# Crystals of space group I-4: heat capacity at 300 K and minimum optical phonon frequency

Below are 13 crystals of space group I-4. For each, heat capacity at 300 K and minimum optical phonon frequency were calculated with PET-OMAD-S, using UPET.

```
crystal   isobaric heat capacity at 300 K (J/(K·mol of atoms))  min. optical phonon at Γ (cm⁻¹)
Ga2HgTe4                                                    24                            41.26
Ga2HgSe4                                                    24                            48.28
Ga2CdSe4                                                    24                            63.38
Sc2CdSe4                                                    24                            49.42
Al2CdSe4                                                    23                            63.44
In2CdS4                                                     23                            70.55
ZrSnS4                                                      23                            68.15
ZnAl2Se4                                                    23                            79.46
Ga2HgS4                                                     23                            57.40
TiSnS4                                                      23                            75.23
Al2HgS4                                                     22                            63.60
Al2CdS4                                                     22                            85.99
BeSO4                                                       14                           177.45
```

Where the heat capacity at 300 K is higher, the minimum optical phonon frequency is mostly lower. Compare ZnAl2Se4 and Al2HgS4. For ZnAl2Se4, the heat capacity at 300 K is 23 J/(K·mol of atoms), for Al2HgS4 it is 22 J/(K·mol of atoms). So the heat capacity at 300 K of ZnAl2Se4 is higher. But the minimum optical phonon frequency of ZnAl2Se4, 79.46 cm⁻¹, is higher than that of Al2HgS4, 63.60 cm⁻¹. The minimum optical phonon frequency is highest for BeSO4 (177.45 cm⁻¹) and lowest for Ga2HgTe4 (41.26 cm⁻¹).